# Table of band gap and lattice parameter a for crystals of space group P-31m

The table below lists 11 crystals of space group P-31m. For each crystal it gives the band gap and lattice parameter a. All values were calculated with PBE in CP2K.

```
crystal  band gap (eV)  a (Å)
V6PN2             0.00  5.010
Nb6C5N            0.00  5.378
Ta2N              0.00  5.294
Nb2N              0.00  5.312
CrP2O6            0.00  4.553
CrIn2O6           0.45  5.291
PbSb2O6           1.50  5.469
CdAs2O6           1.55  4.956
CaSb2O6           2.15  5.403
SrAs2O6           2.87  4.985
CaAs2O6           2.90  4.949
```

Sorting the crystals by band gap does not sort them by lattice parameter a. No clear link between the two appears here. Take the 3 crystals that contain arsenic. Their band gap averages 2.44 eV. The other crystals average 0.51 eV.